Results for crystals of space group R-3 that contain oxygen: maximum atomic spin moment and density of states near the Fermi level

We calculated the maximum atomic spin moment and density of states near the Fermi level of 16 crystals of space group R-3 that contain oxygen with PBE in Quantum ESPRESSO. The table reports the results.

```
crystal    max. spin moment of an atom (μB)  DOS within 0.2 eV of the Fermi level (states/eV per atom)
FeNiSi2O6                             3.551                                                      0.472
FeNiC2O6                              3.538                                                      0.460
TiFeO3                                3.397                                                      0.428
La2MnAlO6                             3.252                                                      0.302
MgFeO3                                1.609                                                      0.595
FeNiO3                                1.234                                                      0.660
MgRuO3                                1.185                                                      0.367
CaLa2MoO6                             1.012                                                      0.509
La2ZnMoO6                             0.996                                                      0.465
Ba2LaIrO6                             0.868                                                      0.362
CdCoO3                                0.697                                                      0.486
CdCuC2O6                              0.622                                                      0.496
LaTiO3                                0.600                                                      0.418
MgOsO3                                0.581                                                      0.438
La2AlRuO6                             0.564                                                      0.472
NbCu2BiO6                             0.524                                                      0.646
```

At 3.551 μB, the maximum atomic spin moment of FeNiSi2O6 is the largest in the table. At the other end stands NbCu2BiO6, with 0.524 μB. Sorting the crystals by maximum atomic spin moment leaves their densities of states near the Fermi level without a recognizable pattern. The 5 crystals that contain iron have a mean maximum atomic spin moment of 2.666 μB. The others average 0.991 μB.